**Table of change in volume per atom, maximum gap near the Fermi level and distance to the site's neighbours for point defects in crystals that contain phosphorus**

This table lists the change in volume per atom, maximum gap near the Fermi level and distance to the site's neighbours of 11 point defects in crystals that contain phosphorus, as calculated with PBEsol in VASP.

```
crystal     crystal structure                                                               defect  change in volume (%)  max. gap near the Fermi level (eV)  mean distance to neighbours (Å)
PdP2                     C2/c                                                             6.25% Si                 -0.13                                0.23                           2.3092
AlGaAsP                  P3m1                                           Si-doped, cell of 36 atoms                 -0.08                                0.84                           2.3998
KMgP                     Cmme  Ba-doped, −4.5% biaxial strain in the (110) plane, cell of 24 atoms                  0.29                                1.51                           3.4997
AlInAsP                   R3m   Ge-doped, +3% biaxial strain in the (0001) plane, cell of 28 atoms                  0.44                                0.73                           2.5563
Al4GaSb3P2                R3m                                           Ge-doped, cell of 30 atoms                  0.46                                0.37                           2.4839
BP                       Imm2  Ge-doped, −1.2% biaxial strain in the (110) plane, cell of 32 atoms                  0.47                                0.73                           2.0351
AlBPN                    P3m1                                           Ge-doped, cell of 36 atoms                  0.60                                0.69                           1.9705
AlInP2                  P-4m2                                                               25% Sn                  0.74                                0.60                           2.5762
Ga2AsP                  P-4m2                                                               25% Se                  1.43                                0.52                           2.5407
GaAlP2                 Pmn2_1                      25% Cd, +1.5% biaxial strain in the (001) plane                  1.96                                1.25                           2.5057
In2PO5                    P-1                                           As-doped, cell of 32 atoms                  6.12                                0.90                           2.2294
```

Across the table, knowing the maximum gap near the Fermi level of a crystal says little about its change in volume per atom.